### Density, formation energy and volume per atom of crystals of space group Pm-3m that contain nitrogen

The table summarizes the density, formation energy and volume per atom computed for 6 crystals of space group Pm-3m that contain nitrogen, using the RPBE method as implemented in SIESTA. Mean atomic masses were obtained from the formulae rather than from the calculations.

| crystal | density (g/cm³) | formation energy (eV/atom) | mean atomic mass (u) | volume per atom (Å³) |
|---|---|---|---|---|
| La3InN | 6.453 | −0.89 | 109.11 | 28.07 |
| La4As3N | 5.846 | −1.29 | 99.30 | 28.21 |
| La3ScN | 5.508 | −0.51 | 95.14 | 28.68 |
| La3AlN | 5.575 | −0.78 | 91.54 | 27.27 |
| La4AsN3 | 6.227 | −1.14 | 84.07 | 22.42 |
| Cr3GaN | 6.957 | −0.20 | 47.94 | 11.44 |

As a general tendency, crystals whose volume per atom is larger also have a higher mean atomic mass. This tendency is not followed by La3ScN and La3InN. Although the volume per atom of La3ScN is larger (28.68 Å³ against 28.07 Å³), its mean atomic mass of 95.14 u is lower than the 109.11 u of La3InN. With 28.68 Å³, the volume per atom of La3ScN is the largest in the set. The smallest volume per atom, 11.44 Å³, is calculated for Cr3GaN.